## Table of maximum atomic spin moment, defect formation energy and maximum gap near the Fermi level for magnesium vacancies

Using GPAW with PBE, we computed the maximum atomic spin moment, defect formation energy and maximum gap near the Fermi level of 18 magnesium vacancies. The results are listed in the table.

```
crystal,crystal structure,defect,max. spin moment of an atom (μB),defect formation energy (eV),max. gap near the Fermi level (eV)
CaMgAsBr,Pmm2,"Mg vacancy, cell of 31 atoms",0.269,2.583,0.66
Mg2Zn2CdO5,R3m,"Mg vacancy (site 1 of 2), cell of 29 atoms",0.254,8.173,0.69
Mg3Zn4O7,R3m,"Mg vacancy (site 1 of 3), cell of 41 atoms",0.234,8.104,1.23
Mg2CdO3,I-4m2,"Mg vacancy, cell of 29 atoms",0.260,8.193,1.45
MgZn2O3,Cmc2_1,"Mg vacancy, cell of 23 atoms",0.241,7.917,1.52
Mg4Si3SnN8,C2,"Mg vacancy (site 3 of 3), cell of 31 atoms",0.164,5.981,1.90
MgZnGe2O6,Pmc2_1,"Mg vacancy, cell of 39 atoms",0.204,8.351,1.98
MgZnO2,Pmn2_1,"Mg vacancy, cell of 31 atoms",0.212,8.116,2.00
MgTe,wurtzite,"Mg vacancy, cell of 35 atoms",0.164,3.994,2.16
Mg2SiGeN4,Pc,"Mg vacancy (site 2 of 2), cell of 31 atoms",0.176,6.081,2.64
Mg2SiGeO6,Cm,"Mg vacancy (6-fold site), cell of 29 atoms",0.328,7.896,2.90
MgO,P6_3/mmc,"Mg vacancy, cell of 31 atoms",0.210,3.014,3.46
MgSiN2,Pna2_1,"Mg vacancy, cell of 31 atoms",0.154,6.029,3.46
Mg5ZnO6,C2/m,"Mg vacancy (site 3 of 3), cell of 23 atoms",0.172,7.905,3.51
LiMgH3,R3c,"Mg vacancy, cell of 69 atoms",0.077,6.050,3.74
MgHf2ZnO6,R3,"Mg vacancy, cell of 39 atoms",0.201,7.902,4.07
MgF2,rutile,"Mg vacancy, +1.5% biaxial strain in the (001) plane, cell of 23 atoms",0.292,2.079,7.13
RbMgF3,cubic perovskite,"Mg vacancy, cell of 34 atoms",0.154,11.833,7.25
```

I looked for a link between maximum gap near the Fermi level and defect formation energy but found none that was clear in these data. For the 7 crystals that contain zinc, the mean defect formation energy came to 8.067 eV, compared with 5.794 eV for all the others.

The defects were neutral, and their energies were taken for atoms exchanged with the pure elements.